We ran PBE calculations in VASP 6.6.1 on 10 point defects in crystals that contain platinum, and the table shows the resulting change in volume per atom and distance to the site's neighbours.

```
crystal      crystal structure                                            defect  change in volume (%)  mean distance to neighbours (Å)
PtAs2                     Pa-3                         S-doped, cell of 24 atoms                   0.1                           2.4946
Pd3PtTe4Se4               P3m1                        Cl-doped, cell of 36 atoms                   0.7                           2.7172
LaInPtSi2                 Pmm2                                          12.5% Ge                   1.0                           2.6911
BaPt5                   P6/mmm                                            10% Zn                  -0.3                           2.6748
K2PtC2                   P-3m1  16.7% Au, +2% biaxial strain in the (0001) plane                   0.3                           1.9924
PdPt3               Cu3Au type                                          11.1% Cd                   0.6                           2.8271
Pt                         fcc                        Cd-doped, cell of 27 atoms                   0.7                           2.8189
Pt4SiGe                   C2/m                        Zn-doped, cell of 24 atoms                   0.0                           2.5554
AlPt3                   I4/mcm                        Cd-doped, cell of 32 atoms                   1.2                           2.8527
LaPt2SiGe               P4/nmm                                          12.5% Ir                  -0.8                           2.5441
```

Of all the crystals in the table, Cd-doped AlPt3 has the largest change in volume per atom at 1.2 %, while LaPt2SiGe with 12.5% Ir has the smallest at -0.8 %. There is a general tendency for the change in volume per atom to be larger in crystals whose distance to the site's neighbours is larger, with some exceptions. The tendency does not hold for BaPt5 with 10% Zn and K2PtC2 with 16.7% Au. Although the distance to the site's neighbours of BaPt5 with 10% Zn is larger (2.6748 Å against 1.9924 Å), its change in volume per atom is smaller than that of K2PtC2 with 16.7% Au (-0.3 % against 0.3 %). LaInPtSi2 with 12.5% Ge and BaPt5 with 10% Zn have nearly the same distance to the site's neighbours, 2.6911 Å and 2.6748 Å, yet their change in volume per atom differs clearly, at 1.0 % and -0.3 %.